Distance to the site's neighbours, change in volume per atom and substitution energy for a set of point defects in crystals that contain indium

Given below are distance to the site's neighbours, change in volume per atom and substitution energy of 6 point defects in crystals that contain indium, as calculated with PBEsol using the unnamed plane-wave code.

| crystal | crystal structure | defect | mean distance to neighbours (Å) | change in volume (%) | substitution energy (eV) |
|---|---|---|---|---|---|
| Al2GaIn3N6 | Cm | As-doped, cell of 48 atoms | 2.3788 | 2.98 | 3.3 |
| GaInN2 | P-4m2 | Pb-doped, −0.5% biaxial strain in the (001) plane, cell of 32 atoms | 2.2069 | 1.03 | 2.1 |
| InRh | CsCl type | Pb-doped, cell of 32 atoms | 2.7712 | 0.79 | 1.4 |
| AlGaIn2SbAs3 | Pm | Hg-doped, cell of 32 atoms | 2.6322 | 0.71 | 1.0 |
| YScIn2N4 | R-3m | Mg-doped, cell of 32 atoms | 2.2992 | -0.10 | 3.5 |
| LaInPd2 | P6_3/mmc | Lu-doped, cell of 32 atoms | 2.9975 | -1.38 | 0.0 |

A tendency is seen: as the distance to the site's neighbours rises, the substitution energy mostly falls. The trend is not followed by As-doped Al2GaIn3N6 and Pb-doped GaInN2. The distance to the site's neighbours of As-doped Al2GaIn3N6 is larger (2.3788 Å, against 2.2069 Å for Pb-doped GaInN2), while the substitution energy of As-doped Al2GaIn3N6, at 3.3 eV, is higher than the 2.1 eV of Pb-doped GaInN2.

Of all entries, Mg-doped YScIn2N4 has the highest substitution energy (3.5 eV) and Lu-doped LaInPd2 the lowest (0.0 eV). Averaged over the 3 crystals that contain nitrogen, the substitution energy is 3.0 eV. Over the remaining crystals it is 0.8 eV.